## Volume per atom, minimum optical phonon frequency and density across a set of crystals that contain magnesium

We take 6 crystals that contain magnesium and compare their volume per atom, minimum optical phonon frequency and density, calculated with SevenNet-0+D3(BJ) using SevenNet 0.13.0. No calculation is needed for the mean atomic mass, since the formula fixes it.

```
crystal	structure	volume per atom (Å³)	min. optical phonon at Γ (cm⁻¹)	mean atomic mass (u)	density (g/cm³)
MgZnIr4O8	F-43m	11.54	-58.64	70.5	10.1
Mg4TeSe3	P3m1	27.51	37.87	57.7	3.5
BaLi2MgP2O8	P-3m1	11.99	-188.02	26.1	3.6
MgZnRh4O8	F-43m	11.34	87.11	45.0	6.6
Mg4SiSnO8	F-43m	10.46	156.48	26.6	4.2
MgSc2ZrO6	P4/mmm	12.43	-277.50	30.1	4.0
```

Mg4SiSnO8 has the highest minimum optical phonon frequency in the table, 156.48 cm⁻¹, while MgSc2ZrO6 has the lowest, -277.50 cm⁻¹. A higher minimum optical phonon frequency usually comes with a smaller volume per atom here, with some exceptions. The trend fails for Mg4TeSe3 and BaLi2MgP2O8. Mg4TeSe3 leads in minimum optical phonon frequency, 37.87 cm⁻¹ to -188.02 cm⁻¹, and yet its volume per atom of 27.51 Å³ is larger than the 11.99 Å³ of BaLi2MgP2O8. Look for negative entries in the phonon frequencies. Those are imaginary frequencies written with a minus sign, and they tell us the structure isn't stable as it stands. One limit of these calculations is that they do not show whether the crystals can be made. Some of them are purely on paper.